## A table of computed density, band gap and effective hole mass for crystals of space group Imm2

We report the density, band gap and effective hole mass of 9 crystals of space group Imm2. All values were computed with r2SCAN in VASP 6.6.1.

```
crystal     density (g/cm³)  band gap (eV)  hole mass (mₑ)
In2BAsP2              4.953           0.56           0.146
Zn3CdHgSe5            5.961           0.93           0.217
Cd5Te2Se2S            5.471           0.93           0.234
AlIn2P3               4.067           1.82           0.268
Zn5Te2Se2S            5.280           1.55           0.277
Al4Ag3AuO8            7.117           1.16           0.528
ZrTiSnPbO6            6.826           1.90           0.623
Zn3Sn2O5              5.502           1.80           1.028
Ba3SrS6               4.101           1.69           1.144
```

A larger band gap usually goes with a larger effective hole mass in this set. Compare AlIn2P3 with Al4Ag3AuO8. The band gap is larger for AlIn2P3 (1.82 eV against 1.16 eV). The effective hole mass is smaller for AlIn2P3 (0.268 mₑ against 0.528 mₑ). The trend likewise fails for ZrTiSnPbO6 and Ba3SrS6. With 1.90 eV against 1.69 eV, ZrTiSnPbO6 has the larger band gap. The effective hole mass of ZrTiSnPbO6 (0.623 mₑ) is still smaller than that of Ba3SrS6 (1.144 mₑ). We separate the 3 crystals that contain selenium from the rest. Their mean effective hole mass is 0.243 mₑ, against 0.623 mₑ for the others. These calculations do not show whether all of these crystals can be made. Some exist only on paper.